Using PBEsol in VASP, we calculated the lattice parameter a, Drude plasma energy and product of resistivity and mean free path of 9 crystals of the Cu3Au type, and the results are listed below.

```
crystal  a (Å)  Drude plasma energy (eV)  resistivity × mean free path (×10⁻¹⁶ Ω m²)
Ca3Li     5.25                       3.4                                       16.84
LaZn3     4.38                       4.4                                       11.33
TiCo3     3.54                       5.0                                        6.57
FeCu3     3.58                       5.2                                        8.19
LiPd3     3.81                       5.6                                        7.37
SrBi3     4.99                       6.6                                       12.58
Ru3Mo     3.81                       7.9                                        5.23
LiAl3     4.00                       8.7                                        8.06
Al3Cu     3.90                      10.6                                        6.06
```

In most cases, the crystals with a larger product of resistivity and mean free path also show a larger lattice parameter a. Counterexample: FeCu3, product of resistivity and mean free path 8.19 ×10⁻¹⁶ Ω m², lattice parameter a 3.58 Å, against Al3Cu, product of resistivity and mean free path 6.06 ×10⁻¹⁶ Ω m², lattice parameter a 3.90 Å. The product of resistivity and mean free path is larger for FeCu3, the lattice parameter a smaller. TiCo3 also breaks the pattern relative to Ru3Mo. With 6.57 ×10⁻¹⁶ Ω m², its product of resistivity and mean free path is larger than the 5.23 ×10⁻¹⁶ Ω m² of Ru3Mo, while its lattice parameter a is smaller, at 3.54 Å compared with 3.81 Å. At the top end of the lattice parameter a range sits Ca3Li with 5.25 Å, and at the bottom end sits TiCo3 with 3.54 Å.